Calculated work function and density of states near the Fermi level for films with (11-20) faces

Calculated values of work function and density of states near the Fermi level for 6 films with (11-20) faces follow. Method: PBEsol, program: SIESTA. All geometries come from a prior relaxation with PBE.

| crystal | crystal structure | film | work function (eV) | DOS within 0.2 eV of the Fermi level (states/eV per atom) |
|---|---|---|---|---|
| Si5C(11-20) | P3m1 | 7.2 Å | 4.77 | 0.2 |
| ScTaC2(11-20) | R-3m | 4.8 Å | 3.60 | 0.5 |
| Ti3WC4(11-20) | R-3m | 4.6 Å | 3.89 | 0.5 |
| TaNbC2(11-20) | P-6m2 | 4.6 Å | 3.59 | 0.6 |
| Nb2AlC(11-20) | P6_3/mmc | 6.2 Å | 3.20 | 0.7 |
| Zr(11-20) | hcp | 9.7 Å | 2.51 | 1.1 |

A larger work function tends to go with a lower density of states near the Fermi level in this set. The work function is largest for Si5C(11-20) at 4.77 eV and smallest for Zr(11-20) at 2.51 eV.